Results for films with (100) faces that contain oxygen: ionisation energy, electron affinity and minimum direct gap

The table lists the ionisation energy, electron affinity and minimum direct gap of 13 films with (100) faces that contain oxygen, all calculated with PBEsol in the unnamed code.

| crystal | crystal structure | film | ionisation energy (eV) | electron affinity (eV) | minimum direct gap (eV) |
|---|---|---|---|---|---|
| ZnO(100) | P4_2/mnm | 5.5 Å | 5.410 | 4.0 | 1.384 |
| Sr2MgB2O6(100) | C2/m | 11.8 Å | 4.489 | 1.0 | 3.459 |
| CsRbO2(100) | Imm2 | 4.2 Å | 1.967 | 0.9 | 1.071 |
| ZnGeO3(100) | Pnma | 10.1 Å | 6.726 | 5.2 | 1.562 |
| MgZn3O4(100) | – | 11 Å, Mg at the surface | 5.248 | 3.9 | 1.362 |
| Li2MgZrO4(100) | I-4m2 | 10.5 Å | 5.282 | 2.2 | 3.115 |
| TiO2(100) | Pbcn | 11.3 Å | 7.774 | 5.3 | 2.492 |
| Hf2Ti2TeO7(100) | – | 12 Å, Te at the surface | 5.143 | 4.6 | 0.508 |
| KLaTiO4(100) | P4/nmm | 7.6 Å | 4.612 | 1.6 | 3.012 |
| CdSO4(100) | Pmn2_1 | 13.0 Å | 7.649 | 4.7 | 3.363 |
| ZrTiO4(100) | – | 10 Å, O at the surface | 6.421 | 4.0 | 2.662 |
| HfSiO4(100) | Pmn2_1 | 7.5 Å | 6.215 | 2.8 | 3.444 |
| SrO2(100) | Cmcm | 10.3 Å | 4.043 | 1.5 | 2.542 |

Of all entries, TiO2(100) has the highest ionisation energy, 7.774 eV, and CsRbO2(100) the lowest, 1.967 eV. The table shows a tendency for the ionisation energy to rise along with the electron affinity. Compare Hf2Ti2TeO7(100) and HfSiO4(100): the electron affinity is 4.6 eV for Hf2Ti2TeO7(100) and 2.8 eV for HfSiO4(100), while the ionisation energy is 5.143 eV and 6.215 eV. Against the tendency, the ionisation energy of Hf2Ti2TeO7(100) is lower.